# On the Poisson's ratio, bulk modulus and shear modulus of crystals of four elements

For 10 crystals of four elements we list here the Poisson's ratio, bulk modulus and shear modulus, which were obtained from calculations with PET-OMAD-S+D3(BJ), carried out in UPET.

```
crystal      structure  Poisson's ratio  bulk modulus (GPa)  shear modulus (GPa)
Mg6P3Br2Cl         R32            0.356                52.4                   17
MgZn2CdS4           Pm            0.354                69.9                   23
ScAlIn2N4           Cm            0.341               154.1                   55
Ti2Pt2SiGe       P-4m2            0.335               181.9                   67
BiSb3Se2S4          Cm            0.294                47.0                   22
Al3GaSb2As2         Pm            0.282                62.0                   32
Mo4Te3Se2S3         Pm            0.270                70.0                   38
YInB2N4            R3m            0.233                89.1                   58
SiGeSe2S2           P1            0.223                26.2                   18
Sc2Al3GaN6        Amm2            0.200               235.3                  177
```

The shear modulus broadly follows the bulk modulus, so that crystals whose bulk modulus is higher tend to have a shear modulus that is higher too. Compare Mg6P3Br2Cl and BiSb3Se2S4. Although the bulk modulus of Mg6P3Br2Cl is higher (52.4 GPa against 47.0 GPa), its shear modulus (17 GPa) is lower than the 22 GPa of BiSb3Se2S4.